# Calculated values of distance to the site's neighbours and substitution energy for lead-doped crystals

For 17 lead-doped crystals I calculated the distance to the site's neighbours and substitution energy with PBEsol, running the calculations in the unnamed code. The results are in the table that follows.

```json
[
  {"crystal": "SiO2", "crystal structure": "P3_221", "defect": "Pb-doped, cell of 27 atoms", "mean distance to neighbours (Å)": 2.033, "substitution energy (eV)": 7.5},
  {"crystal": "Zn3Al2SnO8", "crystal structure": "Cm", "defect": "Pb-doped, cell of 28 atoms", "mean distance to neighbours (Å)": 2.187, "substitution energy (eV)": 6.9},
  {"crystal": "BaBiO3", "crystal structure": "R-3", "defect": "Pb-doped, cell of 30 atoms", "mean distance to neighbours (Å)": 2.187, "substitution energy (eV)": 0.6},
  {"crystal": "GaAgO2", "crystal structure": "R-3m", "defect": "Pb-doped, cell of 52 atoms", "mean distance to neighbours (Å)": 2.213, "substitution energy (eV)": 3.9},
  {"crystal": "Ba2In2O5", "crystal structure": "Ima2", "defect": "Pb-doped, cell of 36 atoms", "mean distance to neighbours (Å)": 2.275, "substitution energy (eV)": 1.9},
  {"crystal": "Al2O3", "crystal structure": "R3m", "defect": "Pb-doped, cell of 35 atoms", "mean distance to neighbours (Å)": 2.291, "substitution energy (eV)": 6.4},
  {"crystal": "MnAlFe2", "crystal structure": "Immm", "defect": "Pb-doped, +0.75% biaxial strain in the (100) plane, cell of 32 atoms", "mean distance to neighbours (Å)": 2.541, "substitution energy (eV)": 3.2},
  {"crystal": "ThNi2Ge2", "crystal structure": "I4/mmm", "defect": "Pb-doped, +0.75% biaxial strain in the (001) plane, cell of 25 atoms", "mean distance to neighbours (Å)": 2.655, "substitution energy (eV)": 1.4},
  {"crystal": "InCd2AgS4", "crystal structure": "I-42m", "defect": "Pb-doped, cell of 40 atoms", "mean distance to neighbours (Å)": 2.662, "substitution energy (eV)": 1.4},
  {"crystal": "AlIn3P4", "crystal structure": "P-42m", "defect": "Pb-doped, −2.4% biaxial strain in the (001) plane, cell of 32 atoms", "mean distance to neighbours (Å)": 2.674, "substitution energy (eV)": 2.4},
  {"crystal": "Al2Ru", "crystal structure": "Fddd", "defect": "Pb-doped, cell of 48 atoms", "mean distance to neighbours (Å)": 2.749, "substitution energy (eV)": 3.2},
  {"crystal": "GeSe", "crystal structure": "–", "defect": "Pb-doped, sheet, cell of 32 atoms", "mean distance to neighbours (Å)": 2.854, "substitution energy (eV)": -0.3},
  {"crystal": "AlGaIn3Sb5", "crystal structure": "R3m", "defect": "Pb-doped, cell of 40 atoms", "mean distance to neighbours (Å)": 2.919, "substitution energy (eV)": 0.9},
  {"crystal": "PdSe2", "crystal structure": "Pa-3", "defect": "Pb-doped, cell of 24 atoms", "mean distance to neighbours (Å)": 2.935, "substitution energy (eV)": 0.9},
  {"crystal": "CaAl2", "crystal structure": "cubic Laves", "defect": "Pb-doped, cell of 48 atoms", "mean distance to neighbours (Å)": 2.939, "substitution energy (eV)": 0.3},
  {"crystal": "SmCu4Ag", "crystal structure": "F-43m", "defect": "Pb-doped, cell of 24 atoms", "mean distance to neighbours (Å)": 3.033, "substitution energy (eV)": 0.0},
  {"crystal": "In", "crystal structure": "I4/mmm", "defect": "Pb-doped, cell of 27 atoms", "mean distance to neighbours (Å)": 3.338, "substitution energy (eV)": 0.0}
]
```

A higher substitution energy usually goes with a smaller distance to the site's neighbours here. Pb-doped Al2Ru and Pb-doped BaBiO3 go against this: with 3.2 eV against 0.6 eV, Pb-doped Al2Ru has the higher substitution energy, while its distance to the site's neighbours (2.749 Å) is larger than that of Pb-doped BaBiO3 (2.187 Å). The mean substitution energy is 4.5 eV for the 6 crystals that contain oxygen and 1.2 eV for all other crystals here. I find the highest substitution energy for Pb-doped SiO2, 7.5 eV, and the lowest for Pb-doped GeSe, −0.3 eV.